Layer spacing and band gap across a set of sheets that contain nitrogen

Here we look at 9 sheets that contain nitrogen. For each one, the layer spacing and band gap were computed with rVV10, using the unnamed code, and the results are collected in the table.

```
crystal,form,layer spacing (Å),band gap (eV)
Ge2BrN,2 layers,10.706,1.0
FeSn2C6N6,2 layers,5.453,3.3
AlN,4 layers,3.015,2.2
GaInSbN,2 layers,8.775,0.0
PdN2O6,2 layers,4.594,1.4
CoC2S2N2,3 layers,5.719,0.0
Al3GaSbN3,2 layers,13.967,0.0
AgNO2,2 layers,3.564,1.1
Ge4NClF4,2 layers,5.274,1.5
```

There is a tendency here, though not a strict law. A larger layer spacing generally goes with a smaller band gap. Not every pair follows this rule. FeSn2C6N6 has a larger layer spacing than AgNO2 (5.453 Å against 3.564 Å), yet its band gap is larger: 3.3 eV against 1.1 eV.